This step of the workflow collects the elastic constant C33 and lattice thermal conductivity at 300 K of 10 crystals that contain phosphorus, each calculated with PET-OMat-S+D3(BJ) using UPET 0.3.1.

```
crystal,structure,C33 (GPa),lattice thermal conductivity at 300 K (W/(m K))
Al2BAsP2,I-4m2,179,26.82
CsCdP,P4/nmm,30,2.13
Al2GaAsP2,I-4m2,121,41.87
Al4Sb2AsP,I-42m,98,29.61
KCdP,P4/nmm,55,2.67
Ga5InP6,P3m1,173,40.49
CsZnP,P-6m2,60,3.57
Al3As2P,P3m1,152,50.10
Mg2PI,R-3m,76,2.58
AlGaIn2P4,P-4m2,107,35.14
```

The highest elastic constant C33 in the table belongs to Al2BAsP2 (179 GPa), and the lowest to CsCdP (30 GPa). As a general tendency, the elastic constant C33 and the lattice thermal conductivity at 300 K rise together: crystals whose elastic constant C33 is higher usually have a higher lattice thermal conductivity at 300 K. Al2GaAsP2 and Al2BAsP2 are one counterexample. The elastic constant C33 of Al2BAsP2 (179 GPa) is higher than that of Al2GaAsP2 (121 GPa), but the lattice thermal conductivity at 300 K of Al2BAsP2 (26.82 W/(m K)) is lower than that of Al2GaAsP2 (41.87 W/(m K)). The 4 crystals that contain arsenic have a mean elastic constant C33 of 138 GPa, against 84 GPa for the rest.